For 7 crystals of three elements, the table shows density of states near the Fermi level, density and volume per atom. These are results of PBE calculations run in VASP.

```
crystal   structure  DOS within 0.2 eV of the Fermi level (states/eV per atom)  density (g/cm³)  volume per atom (Å³)
Hg2AsCl         R3m                                                       0.16             6.57                 32.34
ZrTaGe2        Pmmm                                                       0.52             9.55                 18.14
FeWB8          C2/m                                                       0.11             6.76                  8.01
ZnSnTe2      P4/mmm                                                       0.59             6.89                 26.48
V2BC         P4/mmm                                                       0.47             5.53                  9.35
Ta3NbAl4     I4/mmm                                                       0.41             9.18                 16.81
Sc3SnC        Pm-3m                                                       0.51             4.73                 18.65
```

At the top of the range in density stands ZrTaGe2, with 9.55 g/cm³. At the bottom stands Sc3SnC, with 4.73 g/cm³. The density and the density of states near the Fermi level appear unrelated across this table. The density hardly differs between FeWB8 and ZnSnTe2, 6.76 g/cm³ and 6.89 g/cm³. Their density of states near the Fermi level does: 0.11 states/eV per atom and 0.59 states/eV per atom.